Crystals of three elements: density and maximum atomic spin moment

For 6 crystals of three elements, the density and maximum atomic spin moment were calculated at the PBE level using SIESTA. The results are collected in the following table.

| crystal | structure | density (g/cm³) | max. spin moment of an atom (μB) |
|---|---|---|---|
| FeNiPt2 | P4/mmm | 15.2 | 3.265 |
| CoNiCu | Imm2 | 8.9 | 1.683 |
| TiMnCo2 | Heusler | 7.3 | 3.026 |
| CdNiSe2 | R3m | 5.5 | 0.925 |
| TiV3O8 | Imm2 | 4.5 | 1.066 |
| MgMnS2 | Cm | 3.3 | 4.402 |

Reading down the density column, the highest value is that of FeNiPt2, 15.2 g/cm³, and the lowest value is that of MgMnS2, 3.3 g/cm³. The density and the maximum atomic spin moment show no clear relation in this table. For the 3 entries that contain nickel, the density averages 9.9 g/cm³. For all other entries it averages 5.0 g/cm³.